# Crystals that contain nitrogen, with computed shear modulus and band gap

Listed below are the shear modulus and band gap of 11 crystals that contain nitrogen. None of the values is taken from experiment: each was calculated with PBEsol, with VASP used for the runs.

```json
[
  {"crystal": "TaN", "structure": "wurtzite", "shear modulus (GPa)": 70.47, "band gap (eV)": 0.0},
  {"crystal": "TiIn3N4", "structure": "Pm-3m", "shear modulus (GPa)": 92.05, "band gap (eV)": 0.0},
  {"crystal": "Al3AsPN", "structure": "P3m1", "shear modulus (GPa)": 37.71, "band gap (eV)": 0.0},
  {"crystal": "Ti3GaN2", "structure": "P6_3/mmc", "shear modulus (GPa)": 130.89, "band gap (eV)": 0.0},
  {"crystal": "InN", "structure": "NiAs type", "shear modulus (GPa)": 41.95, "band gap (eV)": 0.0},
  {"crystal": "Al4PN3", "structure": "P3m1", "shear modulus (GPa)": 71.83, "band gap (eV)": 0.0},
  {"crystal": "Al4PN3", "structure": "R3m", "shear modulus (GPa)": 66.03, "band gap (eV)": 0.0},
  {"crystal": "Hf2SeN2", "structure": "P-3m1", "shear modulus (GPa)": 88.07, "band gap (eV)": 0.5},
  {"crystal": "Y2GaInN4", "structure": "P2/m", "shear modulus (GPa)": 65.45, "band gap (eV)": 1.6},
  {"crystal": "NaLiN2O6", "structure": "R-3", "shear modulus (GPa)": 19.82, "band gap (eV)": 3.0},
  {"crystal": "AlB3N4", "structure": "P-43m", "shear modulus (GPa)": 242.24, "band gap (eV)": 3.4}
]
```

If the crystals are sorted by shear modulus, the values of band gap show no recognisable trend. At one end of the range lies AlB3N4, whose shear modulus of 242.24 GPa is the highest in the table. At the other end lies NaLiN2O6, with 19.82 GPa.